# Crystals of space group P2_1/c: volume per atom and net spin moment per atom

Take 7 crystals of space group P2_1/c. Their volume per atom and net spin moment per atom, as listed below, were obtained from PBEsol calculations in the unnamed plane-wave code.

| crystal | volume per atom (Å³) | net moment per atom (μB) |
|---|---|---|
| NbVO4 | 10.79 | 0.331 |
| HfVO4 | 11.02 | 0.167 |
| Na2CuF4 | 12.28 | 0.143 |
| VP2O7 | 13.09 | 0.100 |
| HfVS4 | 18.62 | 0.166 |
| NbVSe4 | 19.89 | 0.262 |
| HfVSe4 | 21.32 | 0.173 |

In the table, NbVO4 has the largest net spin moment per atom. That value is 0.331 μB. At the other end sits VP2O7, with 0.100 μB. Put the volume per atom next to the net spin moment per atom. No clear pattern shows up in this set.